Point defects in crystals that contain tellurium: distance to the site's neighbours, change in volume per atom and density of states near the Fermi level

The table gives distance to the site's neighbours, change in volume per atom and density of states near the Fermi level of 6 point defects in crystals that contain tellurium. These are calculated values, obtained with BEEF-vdW in VASP.

```
crystal,crystal structure,defect,mean distance to neighbours (Å),change in volume (%),DOS within 0.4 eV of the Fermi level (states/eV per atom)
HfTe2,CdI2 type,"La-doped, cell of 27 atoms",3.150,4.4,0.23
ScTe,NiAs type,"In-doped, cell of 36 atoms",3.146,2.2,0.84
Hf3Te2,I4/mmm,"I-doped, cell of 25 atoms",3.040,0.4,0.62
SiTe2,CdI2 type,11.1% Au,2.817,-0.1,0.41
Zr3Te2,I4/mmm,"Se-doped, cell of 25 atoms",2.798,-0.9,0.75
PdTe,NiAs type,"S-doped, cell of 32 atoms",2.745,-1.5,0.57
```

In-doped ScTe has the highest density of states near the Fermi level in the table, at 0.84 states/eV per atom. La-doped HfTe2 has the lowest, at 0.23 states/eV per atom. The density of states near the Fermi level does not follow the distance to the site's neighbours in any clear way in this set. A similar distance to the site's neighbours does not mean a similar density of states near the Fermi level. La-doped HfTe2 and In-doped ScTe show 3.150 Å and 3.146 Å, but 0.23 states/eV per atom and 0.84 states/eV per atom.